Calculated distance to the site's neighbours and change in volume per atom of point defects in crystals that contain gallium

The distance to the site's neighbours and change in volume per atom shown below were not measured but calculated, with PBEsol in VASP 6.6.1, for 9 point defects in crystals that contain gallium.

| crystal | crystal structure | defect | mean distance to neighbours (Å) | change in volume (%) |
|---|---|---|---|---|
| GaB2N3 | Imm2 | S-doped, cell of 30 atoms | 1.929 | 4.9 |
| Sc2GaInO6 | R3 | Al-doped, cell of 40 atoms | 1.959 | -0.8 |
| Ga2AsP | P-4m2 | S-doped, cell of 32 atoms | 2.462 | 1.0 |
| AlGa3O6 | Cm | Sc-doped, cell of 30 atoms | 1.963 | 1.3 |
| ZnGaPS | R3m | Se-doped, cell of 28 atoms | 2.447 | 1.0 |
| GaIn2Sb3 | Pm | Te-doped, cell of 24 atoms | 2.889 | 1.4 |
| Ga2SbAs | P-4m2 | 12.5% Sn | 2.577 | -0.1 |
| Al3Ga4SbAs6 | I-4m2 | 8.33% C | 2.023 | -4.5 |
| AlGa2SbAs2 | P3m1 | Si-doped, cell of 24 atoms | 2.410 | -0.6 |

For these crystals, the change in volume per atom varies without any clear link to the distance to the site's neighbours. The mean change in volume per atom is -1.1 % for the 4 crystals that contain arsenic and 1.6 % for the crystals that remain.

Two crystals can be alike in one property and quite different in another. S-doped GaB2N3 and Al-doped Sc2GaInO6 have nearly the same distance to the site's neighbours, 1.929 Å and 1.959 Å, but their change in volume per atom differs clearly, at 4.9 % and -0.8 %. Reading down the column, we find that the change in volume per atom is largest for S-doped GaB2N3, at 4.9 %, and smallest for Al3Ga4SbAs6 with 8.33% C, at -4.5 %.